Point defects in crystals that contain cadmium: maximum gap near the Fermi level and maximum atomic spin moment

This table holds maximum gap near the Fermi level and maximum atomic spin moment for 13 point defects in crystals that contain cadmium. The values come from PBE calculations run in Quantum ESPRESSO.

```
crystal,crystal structure,defect,max. gap near the Fermi level (eV),max. spin moment of an atom (μB)
CdCu2GeS4,Pmn2_1,"Cl-doped, cell of 32 atoms",0.31,0.13
MgZn2Cd3S6,Cm,"S-on-Cd antisite (site 3 of 3), cell of 24 atoms",0.33,0.48
Zn4CdS5,R3m,20% N,0.36,0.56
MgZnCdO3,P3m1,"Mg vacancy, cell of 23 atoms",0.60,0.42
AlInCdO4,Imma,"Cu-doped, cell of 28 atoms",0.63,0.57
ZrCdSeC,P3m1,"Ta-doped, cell of 36 atoms",0.71,0.11
Ga2CdO4,spinel,"Cd-on-Ga antisite, cell of 28 atoms",0.98,0.13
CsCdF3,R-3m,"25% Au, +3% biaxial strain in the (111) plane",1.02,0.53
CdI2,–,"Ga-doped, sheet, cell of 36 atoms",1.17,0.29
Mg3Zn2CdO6,Pm,"Mg vacancy (site 1 of 3), cell of 23 atoms",1.31,0.41
Mg3Zn4CdO8,Pm,"Mg vacancy (site 2 of 3), cell of 31 atoms",1.51,0.28
ZrHfCd2O6,R3,"Cd vacancy (site 1 of 2), cell of 29 atoms",2.26,0.41
CdSnF6,R-3,"Ga-doped, +3% biaxial strain in the (0001) plane, cell of 32 atoms",3.70,0.14
```

The maximum gaps near the Fermi level do not follow the maximum atomic spin moments in any recognisable pattern. For the maximum gap near the Fermi level, the two ends of the table are Cl-doped CdCu2GeS4 at 0.31 eV and Ga-doped CdSnF6 at 3.70 eV.